## Crystals of two elements: minimum direct gaps

The following 12 crystals of two elements are listed with their minimum direct gaps, as calculated in GPAW 26.7.0 with r2SCAN. Before these calculations, all structures had been relaxed with PBEsol. The column of mean atomic mass follows directly from each formula.

```
crystal    structure  minimum direct gap (eV)  mean atomic mass (u)
BP       zinc blende                      3.6                 20.89
ZnSe        wurtzite                      2.0                 72.18
PbBr2         rutile                      3.0                122.34
CaCl2       fluorite                      5.3                 36.99
LiF         wurtzite                      8.5                 12.97
SnO2          P3_221                      2.3                 50.24
MoF3            R-3c                      2.6                 38.24
BN          wurtzite                      9.0                 12.41
TiO2            Pnma                      3.8                 26.62
Si3Sn           Fmm2                      0.5                 50.74
Co3O4          Fd-3m                      1.0                 34.40
Al2Te3            Cc                      1.8                 87.35
```

Minimum direct gap and mean atomic mass tend to move in opposite directions: where minimum direct gap is larger, mean atomic mass is mostly lower. Compare PbBr2 and Co3O4: minimum direct gap 3.0 eV against 1.0 eV, mean atomic mass 122.34 u against 34.40 u. Here the larger minimum direct gap comes with a mean atomic mass that is higher.